We look at 11 crystals that contain copper in this table. The transverse speed of sound, bulk modulus and density were calculated with PET-OMat-S, using UPET 0.3.1.

\begin{tabular}{lrrrr}
\hline
crystal & structure & transverse speed of sound (km/s) & bulk modulus (GPa) & density (g/cm³) \\
\hline
CoNiCuMo & I-4m2 & 2.74 & 213.22 & 9.562 \\
Ni4CuAgSn2 & R-3m & 1.58 & 140.31 & 9.526 \\
Al2CoCu2 & R3m & 2.82 & 120.38 & 6.112 \\
MnCu3 & P4/mmm & 2.27 & 113.62 & 8.265 \\
InCuPd2 & P3m1 & 1.71 & 109.87 & 9.894 \\
MgMnCu4Si2S8 & Pm & 2.86 & 75.67 & 3.571 \\
HfCoCu2Se4 & I-42m & 1.48 & 65.99 & 6.167 \\
Mg2AlCuSe4 & I-42m & 2.39 & 53.78 & 3.862 \\
MnCuAgSnSe4 & I-4 & 1.72 & 49.82 & 5.321 \\
NaLiCu2Se2 & P4mm & 1.84 & 30.66 & 4.839 \\
K3Na3Cu6As4 & Cm & 1.66 & 24.37 & 3.942 \\
\hline
\end{tabular}

The density spans a range from 3.571 g/cm³ for MgMnCu4Si2S8 to 9.894 g/cm³ for InCuPd2. In most cases a higher bulk modulus goes with a higher density. Compare MgMnCu4Si2S8 with MnCuAgSnSe4. The bulk modulus is 75.67 GPa for MgMnCu4Si2S8 and 49.82 GPa for MnCuAgSnSe4. By the tendency, you would expect the opposite of what we find: the density of MgMnCu4Si2S8 is lower, 3.571 g/cm³ against 5.321 g/cm³.